# Computed outward shift of the neighbours, maximum gap near the Fermi level and defect formation energy for a set of point defects in crystals that contain zinc

Calculations with PBE, carried out in the unnamed plane-wave code, gave the outward shift of the neighbours, maximum gap near the Fermi level and defect formation energy of 15 point defects in crystals that contain zinc shown in the table.

```
crystal     crystal structure                                                       defect  mean outward shift of neighbours (Å)  max. gap near the Fermi level (eV)  defect formation energy (eV)
MgZnCdTe3                P3m1                          Zn-on-Cd antisite, cell of 24 atoms                                 -0.14                                1.00                          0.00
ZnHgS2                     Cm            Hg-on-Zn antisite (site 1 of 3), cell of 36 atoms                                  0.18                                0.41                          1.37
ZnCdTe2                   R3m         Te vacancy (next to 3 Cd and 1 Zn), cell of 27 atoms                                 -0.38                                1.17                          1.99
MgZn3Cd2O6                 Cm                    O vacancy (site 1 of 6), cell of 35 atoms                                 -0.14                                1.45                          2.30
Mg2Zn5O7                  R3m            Zn-on-Mg antisite (site 1 of 2), cell of 42 atoms                                  0.02                                0.95                          2.31
MgZnO2                   P3m1                          Zn-on-Mg antisite, cell of 36 atoms                                  0.02                                1.65                          2.40
Mg2ZnCdTe4                 P1                   Zn vacancy (site 1 of 2), cell of 31 atoms                                 -0.04                                1.38                          2.67
ZnRh2O4                spinel                                  O vacancy, cell of 55 atoms                                 -0.15                                0.69                          2.71
ZnCdSeS                  P3m1                                  S vacancy, cell of 35 atoms                                  0.04                                1.13                          2.74
MgZn2CdTe4              P-4m2  Cd-on-Te antisite (next to 2 Cd and 2 Zn), cell of 32 atoms                                  0.04                                0.77                          2.94
MgZn2S3                   R3m                    S vacancy (site 1 of 6), cell of 35 atoms                                 -0.10                                1.72                          3.77
MgZn5O6                    Cm                    O vacancy (site 6 of 6), cell of 35 atoms                                 -0.12                                1.66                          4.13
Mg3ZnO4                  Cmmm          O vacancy (next to 4 Mg and 2 Zn), cell of 31 atoms                                 -0.05                                2.27                          5.31
ZnAl6SiN8                  Pm                    N vacancy (site 6 of 6), cell of 31 atoms                                 -0.01                                2.21                          5.82
ZnAlInO4                  R3m                                 Al vacancy, cell of 48 atoms                                  0.31                                1.76                         10.49
```

In most cases, a higher defect formation energy was accompanied by a larger maximum gap near the Fermi level. Compared with the O vacancy in MgZn3Cd2O6, the Cd-on-Te antisite in MgZn2CdTe4 had a higher defect formation energy (2.94 eV against 2.30 eV) but a smaller maximum gap near the Fermi level (0.77 eV against 1.45 eV), contrary to the trend. Of the crystals in the table, the O vacancy in Mg3ZnO4 had the largest maximum gap near the Fermi level (2.27 eV) and the Hg-on-Zn antisite in ZnHgS2 the smallest maximum gap near the Fermi level (0.41 eV).